**Computed band gap and volume per atom for crystals of space group P2_1/m**

Listed below are 12 crystals of space group P2_1/m together with their band gap and volume per atom. These values were obtained from rVV10 calculations in the unnamed plane-wave code. It should be kept in mind that the mean atomic mass follows from the composition and was not calculated.

| crystal | band gap (eV) | volume per atom (Å³) | mean atomic mass (u) |
|---|---|---|---|
| SiH9C3Cl | 5.613 | 10.650 | 7.76 |
| GeH9C3Cl | 5.085 | 10.852 | 10.94 |
| GeH9C3I | 3.841 | 12.740 | 17.47 |
| TiS3 | 0.319 | 19.117 | 36.01 |
| AgCSN | 1.899 | 19.058 | 41.49 |
| ZrS3 | 1.161 | 21.405 | 46.85 |
| ReMoO6 | 0.000 | 12.588 | 47.27 |
| ZnSnO2 | 1.280 | 16.061 | 54.02 |
| HfS3 | 1.169 | 21.017 | 68.67 |
| ZrMoTe4 | 0.000 | 28.784 | 116.26 |
| Sn2Te | 0.000 | 37.888 | 121.67 |
| WMoTe4 | 0.000 | 26.916 | 131.70 |

In general, crystals with a larger band gap have a lower mean atomic mass, although the relation is not strict. This does not hold for ZnSnO2 and TiS3. The band gap is 1.280 eV for ZnSnO2 and 0.319 eV for TiS3, whereas the mean atomic mass is 54.02 u for ZnSnO2 and 36.01 u for TiS3, so that the mean atomic mass of ZnSnO2 is higher. A monotonic increase in band gap is seen down the group in the series TiS3 0.319 eV, ZrS3 1.161 eV, HfS3 1.169 eV.